**Calculated minimum optical phonon frequency and volume per atom of crystals that contain palladium**

Calculations with MACE-MPA-0 in MACE provided the minimum optical phonon frequency and volume per atom of the 9 crystals that contain palladium in the table.

```json
[
  {"crystal": "Pd2Si", "structure": "antifluorite", "min. optical phonon at Γ (cm⁻¹)": 174.36, "volume per atom (Å³)": 15.696},
  {"crystal": "Fe2Co3Pd3", "structure": "Pmmm", "min. optical phonon at Γ (cm⁻¹)": 104.74, "volume per atom (Å³)": 13.181},
  {"crystal": "Ni2PdRuGe4", "structure": "Pm", "min. optical phonon at Γ (cm⁻¹)": 87.36, "volume per atom (Å³)": 14.867},
  {"crystal": "NiPd3Si2Ge2", "structure": "Pm", "min. optical phonon at Γ (cm⁻¹)": 85.97, "volume per atom (Å³)": 14.884},
  {"crystal": "Fe3Co2Pd7", "structure": "P-4m2", "min. optical phonon at Γ (cm⁻¹)": 81.89, "volume per atom (Å³)": 14.110},
  {"crystal": "NiPdGe", "structure": "Amm2", "min. optical phonon at Γ (cm⁻¹)": 76.57, "volume per atom (Å³)": 13.944},
  {"crystal": "NiPdPt", "structure": "P3m1", "min. optical phonon at Γ (cm⁻¹)": 73.78, "volume per atom (Å³)": 14.243},
  {"crystal": "NiPdSn", "structure": "I4/mmm", "min. optical phonon at Γ (cm⁻¹)": 67.36, "volume per atom (Å³)": 16.374},
  {"crystal": "Mn3Ni2Pd2", "structure": "R3m", "min. optical phonon at Γ (cm⁻¹)": 54.73, "volume per atom (Å³)": 12.861}
]
```

NiPdSn has the largest volume per atom of all entries, 16.374 Å³, while Mn3Ni2Pd2 has the smallest volume per atom, 12.861 Å³. Within this table, the volume per atom cannot be inferred from the minimum optical phonon frequency. The two show no clear trend.